Crystals that contain phosphorus: calculated transverse speed of sound, Young's modulus and longitudinal speed of sound

The transverse speed of sound, Young's modulus and longitudinal speed of sound given below for 10 crystals that contain phosphorus come from calculations with PBE in CP2K 2026.2. The mean atomic mass listed in the table is taken from the formula rather than from the calculations.

| crystal | structure | transverse speed of sound (km/s) | Young's modulus (GPa) | mean atomic mass (u) | longitudinal speed of sound (km/s) |
|---|---|---|---|---|---|
| Al4P3N | P-43m | 4.8 | 144.6 | 26.9 | 8.3 |
| BPO4 | I-4 | 4.7 | 134.9 | 17.6 | 7.2 |
| Al3AsP2 | Imm2 | 4.1 | 114.4 | 36.3 | 7.1 |
| Al2SbP | P-4m2 | 3.3 | 93.7 | 51.7 | 5.8 |
| LaP | rock salt | 3.0 | 114.7 | 84.9 | 5.2 |
| Ga4SbAs2P | I-42m | 2.8 | 95.4 | 72.7 | 4.7 |
| Ga2InSbP2 | Imm2 | 2.7 | 85.6 | 73.0 | 4.6 |
| YPbPS | P4/mmm | 2.7 | 106.3 | 89.8 | 4.6 |
| In2AsP | R3m | 2.4 | 70.2 | 83.9 | 4.3 |
| In3SbP2 | I-4m2 | 2.3 | 64.5 | 88.0 | 4.1 |

There is a general tendency for the transverse speed of sound to be higher where the Young's modulus is higher. A counterexample is YPbPS, whose Young's modulus (106.3 GPa) is higher than that of Al2SbP (93.7 GPa) but whose transverse speed of sound (2.7 km/s) is lower than the value for Al2SbP (3.3 km/s). Al4P3N stands out with the highest Young's modulus, 144.6 GPa, whereas the lowest value, 64.5 GPa, is found for In3SbP2. The 3 crystals that contain indium have a mean Young's modulus of 73.4 GPa, compared with 114.9 GPa for the others.